For 11 films that contain caesium, the ionisation energy and minimum direct gap listed here come from calculations with LDA, carried out in VASP.

```
crystal           crystal structure                    film  ionisation energy (eV)  minimum direct gap (eV)
Cs2ICl(11-20)                  R-3m                  10.0 Å                     5.3                     3.60
Cs2TiIBrCl4(100)               I4mm                  11.1 Å                     6.3                     1.33
CsKO(110)              half-Heusler                   9.3 Å                     2.5                     1.19
CsTl2Cl3(110)                     –  8 Å, Tl at the surface                     6.3                     2.59
CsCl(110)                 CsCl type                   8.4 Å                     5.6                     4.42
Cs2NaScF6(110)                Fm-3m                   9.1 Å                     8.0                     6.01
CsAg2Cl3(110)                     –  8 Å, Ag at the surface                     7.2                     0.53
CsSc3Au2Te6(110)               C2/m                   8.0 Å                     5.1                     0.78
CsRb2Cl3(110)                     –  8 Å, Rb at the surface                     5.8                     4.15
CsPbBr3(100)                 I4/mcm                  15.9 Å                     5.8                     1.96
CsICl2(11-20)                  R-3m                  12.0 Å                     5.9                     2.29
```

Knowing the ionisation energy of a crystal here says little about its minimum direct gap, as the two do not follow each other in any clear way.